### Films with (111) faces: maximum atomic spin moment and density of states near the Fermi level

Calculated values of the maximum atomic spin moment and density of states near the Fermi level for 8 films with (111) faces are collected in the table. The calculations used r2SCAN in the unnamed plane-wave code. The crystal structures were relaxed beforehand with PBEsol, a different method from the one used for these values.

| crystal | crystal structure | film | max. spin moment of an atom (μB) | DOS within 0.2 eV of the Fermi level (states/eV per atom) |
|---|---|---|---|---|
| Rb2OsBr6(111) | Fm-3m | 11.9 Å | 1.25 | 0.48 |
| FeNi3(111) | Cu3Au type | 8.1 Å | 3.19 | 0.54 |
| Fe2Co3Ni3(111) | – | 8 Å, Co at the surface | 3.06 | 0.66 |
| Ti2Co3Pt3(111) | – | 8 Å, Pt at the surface | 1.35 | 0.68 |
| MnPt3(111) | Cu3Au type | 6.7 Å | 4.24 | 0.81 |
| CuRu3(111) | Cu3Au type | 6.5 Å | 0.73 | 0.94 |
| Ni3Cu(111) | Cu3Au type | 8.1 Å | 0.70 | 1.02 |
| Fe3Pt(111) | Cu3Au type | 8.5 Å | 3.15 | 1.10 |

Sorting by density of states near the Fermi level does not bring the maximum atomic spin moment into any recognisable order for this set. The 3 crystals that contain iron have a mean maximum atomic spin moment of 3.13 μB. For the others, the mean is 1.65 μB. Looking at the maximum atomic spin moment column, the largest value belongs to MnPt3(111) (4.24 μB) and the smallest to Ni3Cu(111) (0.70 μB).